Table of minimum optical phonon frequency and density for crystals of space group P3m1

This table collects the minimum optical phonon frequency and density of 10 crystals of space group P3m1. The values come from PBE+D3(BJ) calculations carried out in VASP.

| crystal | min. optical phonon at Γ (cm⁻¹) | density (g/cm³) |
|---|---|---|
| Ti2Te3Se | 22.06 | 6.223 |
| LaInTe3 | 24.01 | 5.705 |
| Mg3BiSb | 66.90 | 5.111 |
| AgSbI4 | 15.02 | 6.100 |
| Mo2TeS3 | 34.69 | 6.131 |
| GePbP2 | 45.26 | 5.285 |
| TiPI | 114.97 | 4.982 |
| BeCdSeS | 68.16 | 4.712 |
| In2SeS | 23.06 | 5.106 |
| Cd2SeS | 33.00 | 5.191 |

No crystal in the table exceeds the minimum optical phonon frequency of TiPI, which is 114.97 cm⁻¹. None falls below that of AgSbI4, which is 15.02 cm⁻¹. The density and the minimum optical phonon frequency broadly move in opposite directions across the table.

Compare Mo2TeS3 and In2SeS. The density is higher for Mo2TeS3 (6.131 g/cm³) than for In2SeS (5.106 g/cm³), while the minimum optical phonon frequency is higher for Mo2TeS3 (34.69 cm⁻¹) than for In2SeS (23.06 cm⁻¹). Mg3BiSb and In2SeS are close in density, at 5.111 g/cm³ and 5.106 g/cm³, yet well apart in minimum optical phonon frequency, at 66.90 cm⁻¹ and 23.06 cm⁻¹.